Calculation of mean nearest-neighbour distance, net spin moment per atom and density for crystals that contain cobalt

The table lists the mean nearest-neighbour distance, net spin moment per atom and density of 14 crystals that contain cobalt, as calculated at the PBEsol level with VASP 6.6.1.

```
crystal,mean nearest-neighbour distance (Å),net moment per atom (μB),density (g/cm³)
CoP2O6 (C2/c),1.5790,0.333,3.6
InCoF4 (P-43m),1.9353,0.385,4.1
LiCo3O6 (C2/m),1.8859,0.200,4.8
Co2CuO4 (R3m),1.8884,0.150,6.3
Co3SiGe (P3m1),2.2799,0.292,7.7
ZrCoGe2 (Pmc2_1),2.4593,0.028,7.8
Mn2AlCo4Ge (P4/nmm),2.4315,1.126,8.2
TiCo4Mo (Pmma),2.4223,0.238,9.0
Co2Cu3 (R-3m),2.4435,0.624,9.4
Fe3CoPd3 (I4mm),2.5254,1.561,10.1
Co4AgPd3 (R-3m),2.6232,0.977,10.6
MnCo3Ni2Pt2 (C2/m),2.5433,1.281,12.8
CoPb (CsCl type),2.8094,0.484,12.9
FeCo6Pt7 (C2/m),2.6216,1.169,16.2
```

A tendency is observed for the net spin moment per atom to be larger where the density is higher. ZrCoGe2 goes against this: its density is higher than that of CoP2O6 (7.8 g/cm³ against 3.6 g/cm³), yet its net spin moment per atom is smaller (0.028 μB against 0.333 μB). A further exception is observed for TiCo4Mo and InCoF4: the density of TiCo4Mo is higher (9.0 g/cm³ against 4.1 g/cm³), but its net spin moment per atom is smaller than that of InCoF4 (0.238 μB against 0.385 μB).